Below are the volume per atom, band gap and lattice parameter c of 11 crystals with the wurtzite structure. The calculations used revTPSS as implemented in VASP. The column for mean atomic mass comes from the formula, not from the calculations.

<table>
<tr><th>crystal</th><th>volume per atom (Å³)</th><th>band gap (eV)</th><th>c (Å)</th><th>mean atomic mass (u)</th></tr>
<tr><td>InAs</td><td>28.6</td><td>0.0</td><td>7.085</td><td>95</td></tr>
<tr><td>InSb</td><td>35.1</td><td>0.0</td><td>7.589</td><td>118</td></tr>
<tr><td>GeSn</td><td>28.9</td><td>0.0</td><td>7.113</td><td>96</td></tr>
<tr><td>CuSe</td><td>19.9</td><td>0.0</td><td>6.648</td><td>71</td></tr>
<tr><td>GaAs</td><td>22.8</td><td>0.7</td><td>6.581</td><td>72</td></tr>
<tr><td>ZnO</td><td>12.0</td><td>0.7</td><td>5.222</td><td>41</td></tr>
<tr><td>SnC</td><td>16.2</td><td>0.7</td><td>5.847</td><td>65</td></tr>
<tr><td>BAs</td><td>13.7</td><td>1.0</td><td>5.574</td><td>43</td></tr>
<tr><td>AlAs</td><td>23.0</td><td>1.8</td><td>6.592</td><td>51</td></tr>
<tr><td>MgSe</td><td>26.6</td><td>2.9</td><td>6.817</td><td>52</td></tr>
<tr><td>AlN</td><td>10.5</td><td>4.1</td><td>4.994</td><td>20</td></tr>
</table>

Compared pair by pair, the crystal whose lattice parameter c is larger usually has the larger volume per atom too. CuSe and GaAs run counter to this tendency. The lattice parameter c of CuSe (6.648 Å) exceeds that of GaAs (6.581 Å), whereas the volume per atom of CuSe (19.9 Å³) is smaller than that of GaAs (22.8 Å³). Of all entries, InSb has the largest lattice parameter c (7.589 Å) and AlN the smallest lattice parameter c (4.994 Å). The series BAs 5.574 Å, AlAs 6.592 Å, GaAs 6.581 Å, InAs 7.085 Å changes only one element down a group. The lattice parameter c rises at some steps and falls at others.